A survey of minimum direct gap and effective hole mass in crystals that contain tin

All entries in the table below, the minimum direct gap and effective hole mass of 13 crystals that contain tin, are results of calculations with r2SCAN performed in GPAW. These calculations start from structures previously relaxed with rev-vdW-DF2.

\begin{tabular}{lrrr}
\hline
crystal & structure & minimum direct gap (eV) & hole mass (mₑ) \\
\hline
GeSnS2 & P4/nmm & 0.426 & 0.4 \\
GeSnTeSe & Pmc2\_1 & 0.688 & 0.3 \\
Ge5Sn3Se5S3 & Pm & 0.883 & 0.4 \\
Sn4Te2SeS & Pm & 0.899 & 0.2 \\
PtSn3Se8 & C2/m & 1.096 & 0.3 \\
GeSnSeS & Pm & 1.121 & 0.3 \\
Sn4SeS3 & Pm & 1.126 & 0.5 \\
SnPbSeS & Pm & 1.183 & 0.3 \\
Zn2SnTe3 & P3m1 & 1.224 & 0.4 \\
SnPbI4 & P2/m & 2.250 & 0.8 \\
GeSnO2 & Cmc2\_1 & 2.460 & 1.0 \\
SnPbBr4 & P2/m & 2.480 & 1.0 \\
SnPbCl4 & P2/m & 2.852 & 1.3 \\
\hline
\end{tabular}

The minimum direct gap is largest for SnPbCl4 (2.852 eV) and smallest for GeSnS2 (0.426 eV). Crystals with a larger minimum direct gap mostly show a larger effective hole mass too, even if a few do not follow this pattern. The tendency breaks down for PtSn3Se8 and GeSnS2: PtSn3Se8 has the larger minimum direct gap of the two (1.096 eV against 0.426 eV), yet its effective hole mass (0.3 mₑ) is smaller than that of GeSnS2 (0.4 mₑ). A further exception involves SnPbSeS and Ge5Sn3Se5S3: SnPbSeS has the larger minimum direct gap (1.183 eV against 0.883 eV), yet its effective hole mass is smaller than that of Ge5Sn3Se5S3 (0.3 mₑ against 0.4 mₑ). In the series SnPbCl4 2.852 eV, SnPbBr4 2.480 eV, SnPbI4 2.250 eV, only one element changes, moving down a group of the periodic table, and the minimum direct gap falls at every step. The 4 crystals that contain lead have a mean minimum direct gap of 2.191 eV, the others one of 1.103 eV.